Crystals that contain cobalt: volume per atom and net spin moment per atom outside the frozen 4f shells

The table lists the volume per atom and net spin moment per atom outside the frozen 4f shells of 6 crystals that contain cobalt. All values were calculated with PBE in VASP 6.6.1.

| crystal | structure | volume per atom (Å³) | net moment per atom, without frozen 4f (μB) |
|---|---|---|---|
| Nd2Al5Co3 | Ibam | 17.41 | 0.0 |
| NaSmCo6Sn4 | Imm2 | 17.80 | 0.0 |
| La2SmHo2Co15 | P4/mmm | 15.87 | 0.9 |
| Dy12In3Co2 | I4/mmm | 27.25 | 0.0 |
| SmMn16Co12 | I-43m | 11.53 | 1.1 |
| Sm2Ga2Co5 | R-3m | 15.38 | 0.4 |

Crystals with a larger volume per atom mostly have a smaller net spin moment per atom outside the frozen 4f shells. La2SmHo2Co15 and Sm2Ga2Co5 form an exception. La2SmHo2Co15 has the larger volume per atom of the two, with 15.87 Å³ against 15.38 Å³. Its net spin moment per atom outside the frozen 4f shells, however, is larger, with 0.9 μB against 0.4 μB.

PBE tends to overestimate volumes slightly. The densities it gives are thus slightly low.